## Crystals that contain phosphorus: mean nearest-neighbour distances

In the table below, 10 crystals that contain phosphorus are listed together with their mean nearest-neighbour distances, which were calculated with PBE+SOC using VASP. The mean atomic mass is determined by the formula alone and does not come from the calculations.

| crystal | mean nearest-neighbour distance (Å) | mean atomic mass (u) |
|---|---|---|
| WP (WC type) | 2.465 | 107 |
| In2AsP (R3m) | 2.607 | 84 |
| InP (zinc blende) | 2.579 | 73 |
| YP (rock salt) | 2.834 | 60 |
| GaP (zinc blende) | 2.384 | 50 |
| InBPN (P3m1) | 1.828 | 43 |
| GaBPN (P3m1) | 1.786 | 31 |
| AlP (zinc blende) | 2.384 | 29 |
| BP (zinc blende) | 1.969 | 21 |
| AlBPN (P3m1) | 1.777 | 21 |

A larger mean nearest-neighbour distance tends to go with a higher mean atomic mass in this table. An exception is found in YP and WP: YP has the larger mean nearest-neighbour distance of the two (2.834 Å against 2.465 Å), yet its mean atomic mass is lower than that of WP (60 u against 107 u). Similarly, the tendency is not reproduced in the comparison of AlP with InBPN. Of the two, AlP has the larger mean nearest-neighbour distance (2.384 Å, compared with 1.828 Å for InBPN), while its mean atomic mass (29 u) is lower than that of InBPN (43 u). YP is found to have the largest mean nearest-neighbour distance in the table (2.834 Å), while AlBPN has the smallest (1.777 Å).